# Crystals of space group C2 that contain carbon: calculated band gaps

Calculations with r2SCAN in VASP 6.6.1 supplied the band gaps shown here for 12 crystals of space group C2 that contain carbon. Before the calculations, each structure was relaxed with PBE. Mean atomic mass is not a calculated result but follows from the chemical formula.

| crystal | mean atomic mass (u) | band gap (eV) |
|---|---|---|
| GeSe4C | 66.8 | 0.0 |
| Si2CO6 | 18.2 | 6.8 |
| Si2SnCO8 | 26.2 | 3.5 |
| Ge2CO6 | 28.1 | 4.0 |
| Sn2CO6 | 38.4 | 2.3 |
| Hf4NbAlC6 | 75.5 | 0.0 |
| Mg2Te3C2O3 | 50.3 | 1.5 |
| GeTe4C | 99.2 | 0.5 |
| Ti2Ta3NbC6 | 67.0 | 0.0 |
| Si3GeC2 | 30.2 | 0.0 |
| NaYC2O6 | 23.2 | 5.3 |
| Hf2NbAl3C6 | 50.2 | 0.0 |

Crystals with a higher mean atomic mass mostly have a smaller band gap, though there are exceptions. Mg2Te3C2O3 and Si3GeC2 run against this tendency: Mg2Te3C2O3 has the higher mean atomic mass of the two (50.3 u against 30.2 u), yet its band gap is larger (1.5 eV against 0.0 eV). Of the entries, 6 contain oxygen. Their mean band gap is 3.9 eV, against 0.1 eV for the remainder.